The table below lists the substitution energy and distance to the site's neighbours of 14 point defects in crystals that contain molybdenum. All values were calculated with rVV10 in the unnamed code.

```
crystal,crystal structure,defect,substitution energy (eV),mean distance to neighbours (Å)
WMo3Te7Se,P3m1,"Cr-doped, cell of 48 atoms",0.67,2.69
WMoS4,P-6m2,"As-doped, cell of 24 atoms",2.14,2.57
WMo2Te4Se2,P-6m2,"V-doped, cell of 36 atoms",-0.59,2.57
NbMoTe2Se2,P-6m2,"Sb-doped, cell of 24 atoms",3.00,2.83
MoS2,P6_3/mmc,"Zn-doped, cell of 54 atoms",4.94,2.53
W3MoTeSe7,Cm,"In-doped, cell of 24 atoms",3.38,2.80
VMo3Te8,Pm,"Br-doped, cell of 24 atoms",-0.58,2.60
Mo4Te4Se3S,P3m1,"Sb-doped, cell of 36 atoms",0.97,2.81
W2Mo2TeS7,P3m1,"N-doped, cell of 36 atoms",1.87,2.03
WMo3Te6Se2,Imm2,"Sb-doped, cell of 24 atoms",1.55,2.78
MoTe2,P6_3/mmc,"V-doped, cell of 24 atoms",0.05,2.72
WMo3Te8,P-6m2,"Se-doped, cell of 36 atoms",-0.53,2.59
WMo3Te4Se4,P3m1,"Sb-doped, cell of 36 atoms",1.00,2.81
W3MoS8,P-6m2,"P-doped, cell of 36 atoms",1.80,2.44
```

The distance to the site's neighbours does not follow the substitution energy in any evident way. The distance to the site's neighbours ranges from 2.03 Å for N-doped W2Mo2TeS7 to 2.83 Å for Sb-doped NbMoTe2Se2. A mean distance to the site's neighbours of 2.76 Å is found for the 7 crystals that contain selenium. The rest of the table gives a mean of 2.50 Å.

Each defect is neutral. The atoms added or removed are exchanged with the pure elements, and the energies refer to this.